# Calculated band gap, formation energy and density across crystals of space group P-3m1 that contain sulfur

Listed below are 11 crystals of space group P-3m1 that contain sulfur with their band gap, formation energy and density, all calculated with r2SCAN in VASP.

```
crystal      band gap (eV)  formation energy (eV/atom)  density (g/cm³)
Bi2SbTe2S              0.0                     -0.0248              7.7
Ge3SeS2                0.0                     -0.1432              4.9
SnPb2Te2S              0.5                     -0.4755              7.3
Zn3Se2S                0.0                     -0.5619              6.0
Zn2Cd4Se3S3            0.0                     -0.6162              6.2
AlInCu2S4              1.5                     -0.6600              4.0
LiIrS2                 1.4                     -0.9054              6.9
Zr2As2S                0.7                     -1.0417              5.0
Ba3CaRu2S9             0.0                     -1.2382              4.5
Ba3P2S8                2.4                     -1.5076              3.6
Mg3Se2S                2.5                     -1.5235              3.7
```

Crystals with a higher formation energy mostly have a smaller band gap, though there are exceptions. For SnPb2Te2S (formation energy -0.4755 eV/atom, band gap 0.5 eV) and Ba3CaRu2S9 (formation energy -1.2382 eV/atom, band gap 0.0 eV), the tendency fails: the higher formation energy belongs to SnPb2Te2S, yet its band gap is larger.